Each row gives the calculated density, lattice parameter a and formation energy of one of 8 crystals of space group I4mm that contain bromine (PET-MAD-S 1.6, UPET). Not all of these crystals need be makeable: such calculations do not show this, and some exist only on paper.

| crystal | density (g/cm³) | a (Å) | formation energy (eV/atom) |
|---|---|---|---|
| Cs2AgBiI5Br | 5.016 | 8.53 | -1.20 |
| K2SnI4BrCl | 3.948 | 8.19 | -1.28 |
| Cs2SnI5Br | 4.643 | 8.25 | -1.29 |
| Rb2SnI4BrCl | 4.250 | 8.21 | -1.32 |
| Cs2SnI4BrCl | 4.472 | 8.16 | -1.38 |
| Rb2InAgBr5Cl | 4.275 | 7.76 | -1.47 |
| Rb2InAgBrCl5 | 3.720 | 7.37 | -1.61 |
| Cs2SnPbBrCl5 | 3.880 | 7.94 | -1.69 |

Broadly, formation energy and lattice parameter a rise together, so a higher formation energy usually means a larger lattice parameter a. Compare K2SnI4BrCl and Cs2SnI5Br: the formation energy is -1.28 eV/atom against -1.29 eV/atom, so higher for K2SnI4BrCl, but the lattice parameter a of K2SnI4BrCl, 8.19 Å, is smaller than the 8.25 Å of Cs2SnI5Br. The formation energy is highest for Cs2AgBiI5Br, at -1.20 eV/atom, and lowest for Cs2SnPbBrCl5, at -1.69 eV/atom. For K2SnI4BrCl -1.28 eV/atom, Rb2SnI4BrCl -1.32 eV/atom, Cs2SnI4BrCl -1.38 eV/atom, where only one element changes down its group, the formation energy declines at each step. The 5 crystals that contain iodine have a mean formation energy of -1.29 eV/atom, the others one of -1.59 eV/atom.